Computed effective electron mass and minimum direct gap of crystals that contain sulfur

The table below covers 13 crystals that contain sulfur. Its columns give the effective electron mass and minimum direct gap. None of these values was measured. They come from PBE calculations in FLEUR. The structures used here come from an earlier relaxation with PBEsol. The mean atomic mass is not a calculated result. It follows from the formula.

```
crystal,electron mass (mₑ),minimum direct gap (eV),mean atomic mass (u)
Y2Se2S (P-6m2),0.839,1.64,74
KLuS2 (R-3m),0.509,3.09,70
Li4SO (P-43m),0.441,3.04,13
CdSiCS (P3m1),0.317,0.87,46
MgPbS2 (R-3m),0.307,1.42,74
BaNa2S2 (P-3m1),0.297,3.10,49
Na2S (antifluorite),0.291,2.54,26
Zn4SeS3 (P-43m),0.162,1.93,55
CdZnS2 (P-4m2),0.153,1.52,60
AgAuS (Cmcm),0.116,0.41,112
Cd4TeS3 (P-43m),0.097,0.75,84
ZnHgS2 (P-4m2),0.081,0.59,83
ZnHgS2 (P3m1),0.078,0.49,83
```

Crystals with a larger effective electron mass tend to have a larger minimum direct gap as well. Y2Se2S and BaNa2S2 break the pattern. Y2Se2S has the larger effective electron mass, at 0.839 mₑ against 0.297 mₑ. Its minimum direct gap, 1.64 eV, is smaller than the 3.10 eV of BaNa2S2.

Of all crystals here, Y2Se2S has the largest effective electron mass: 0.839 mₑ. ZnHgS2 (P3m1) has the smallest effective electron mass: 0.078 mₑ. The 4 crystals that contain zinc have a mean effective electron mass of 0.118 mₑ. For the others the mean is 0.357 mₑ.